## Volume per atom, density and maximum atomic spin moment for a set of crystals that contain zinc

Here 9 crystals that contain zinc are compared by their volume per atom, density and maximum atomic spin moment, each value calculated with PBEsol as implemented in VASP 6.6.1.

```
crystal,structure,volume per atom (Å³),density (g/cm³),max. spin moment of an atom (μB)
ZnNiPt2,P4/mmm,13.4,15.98,0.2
ZnFe3,Cu3Au type,11.5,8.42,2.3
Mn3Zn4Mo,P4/mmm,13.3,8.13,3.1
MnZn3,P4/mmm,13.1,7.97,2.7
EuZn2Ge2,P4/nmm,18.9,7.53,6.5
ZnCrTe2,R-3m,22.3,6.92,3.2
ZnCrSi,C2,12.5,6.43,0.9
VZn4N4,P-43m,11.5,5.91,0.8
ZnCu2SiO4,P-3m1,10.7,5.54,0.1
```

Of all entries, EuZn2Ge2 shows the largest maximum atomic spin moment (6.5 μB), while ZnCu2SiO4 shows the smallest (0.1 μB). As a rule, though not without exceptions, a larger maximum atomic spin moment goes together with a larger volume per atom in this table. Compare ZnFe3 with ZnNiPt2. With 2.3 μB against 0.2 μB, ZnFe3 has the larger maximum atomic spin moment, and still its volume per atom is smaller: 11.5 Å³ against 13.4 Å³.